### Results for crystals that contain sulfur: volume per atom and longitudinal speed of sound

For 6 crystals that contain sulfur, the volume per atom and longitudinal speed of sound were calculated in SIESTA with optB88-vdW, and the table collects the results.

| crystal | volume per atom (Å³) | longitudinal speed of sound (km/s) |
|---|---|---|
| Sn4Se3S (Pm-3m) | 28.00 | 4.067 |
| Cd3HgSeS3 (P3m1) | 27.18 | 3.703 |
| ZrSnS4 (Imma) | 24.09 | 4.333 |
| YS (rock salt) | 21.17 | 5.755 |
| Zn4Se3S (Pm-3m) | 18.99 | 4.746 |
| HfSO (P2_13) | 15.40 | 5.285 |

Crystals with a higher longitudinal speed of sound mostly had a smaller volume per atom. One exception was Sn4Se3S: its longitudinal speed of sound was higher than that of Cd3HgSeS3 (4.067 km/s against 3.703 km/s), yet its volume per atom was larger (28.00 Å³ against 27.18 Å³). The smallest volume per atom in the table belonged to HfSO (15.40 Å³), the largest to Sn4Se3S (28.00 Å³). The mean volume per atom was 24.72 Å³ for the 3 crystals that contain selenium, against 20.22 Å³ for the rest.